The following table summarizes the ionisation energy and minimum direct gap calculated for 6 sheets that contain platinum, where every calculation used HSE06@PBE in GPAW 26.7.0. Structural relaxation preceded these calculations and was done with rev-vdW-DF2.

| crystal | form | ionisation energy (eV) | minimum direct gap (eV) |
|---|---|---|---|
| ZnPtO2 | single layer | 6.707 | 2.8 |
| PtSn3Se8 | 2 layers | 6.158 | 1.3 |
| PtSnSe2S2 | single layer | 5.958 | 1.8 |
| PtSnSe4 | 2 layers | 5.947 | 1.4 |
| PtSnP2Se6 | single layer | 5.873 | 1.6 |
| PtS2 | 4 layers | 5.870 | 1.6 |

The highest ionisation energy in the table is found for ZnPtO2, at 6.707 eV, and the lowest for PtS2, at 5.870 eV. In this set of crystals, knowing the ionisation energy gives little indication of the minimum direct gap.